**Calculation of longitudinal speed of sound, mean nearest-neighbour distance, maximum zone-centre phonon frequency without LO shift and Debye temperature for crystals that contain platinum**

This table contains 11 crystals that contain platinum. Their longitudinal speed of sound, mean nearest-neighbour distance, maximum zone-centre phonon frequency without LO shift and Debye temperature were computed in LAMMPS with EAM.

```
crystal      structure  longitudinal speed of sound (km/s)  mean nearest-neighbour distance (Å)  max. phonon at Γ, no LO shift (cm⁻¹)  elastic Debye temperature (K)
NiCu5AgPt         Pmm2                               3.820                                 2.54                                261.46                            263
FeNi2Pt2          R-3m                               4.067                                 2.54                                284.02                            275
Fe6Co2NiPt3       Amm2                               4.203                                 2.51                                277.31                            268
Fe7NiPt8          Cmmm                               4.210                                 2.61                                234.52                            268
CoNiPt2           Pmm2                               4.220                                 2.52                                252.26                            265
CoNi2Pt3          C2/m                               4.257                                 2.60                                253.81                            276
CuAgPt2         P4/mmm                               4.293                                 2.69                                215.84                            278
Fe3CoNiPt         Amm2                               4.299                                 2.50                                283.84                            277
CoNiCuPt          P4mm                               4.307                                 2.52                                282.13                            305
Fe2Pd9Pt        P4/mmm                               4.765                                 2.70                                224.20                            305
Fe2Co2NiPt        Amm2                               4.982                                 2.44                                324.43                            356
```

- Where the mean nearest-neighbour distance is larger, the maximum zone-centre phonon frequency without LO shift is mostly lower.
- One exception is given by FeNi2Pt2, whose mean nearest-neighbour distance (2.54 Å) is larger than that of Fe6Co2NiPt3 (2.51 Å) while its maximum zone-centre phonon frequency without LO shift (284.02 cm⁻¹) is higher than that of Fe6Co2NiPt3 (277.31 cm⁻¹).
- The maximum zone-centre phonon frequency without LO shift ranges from 215.84 cm⁻¹ for CuAgPt2 to 324.43 cm⁻¹ for Fe2Co2NiPt.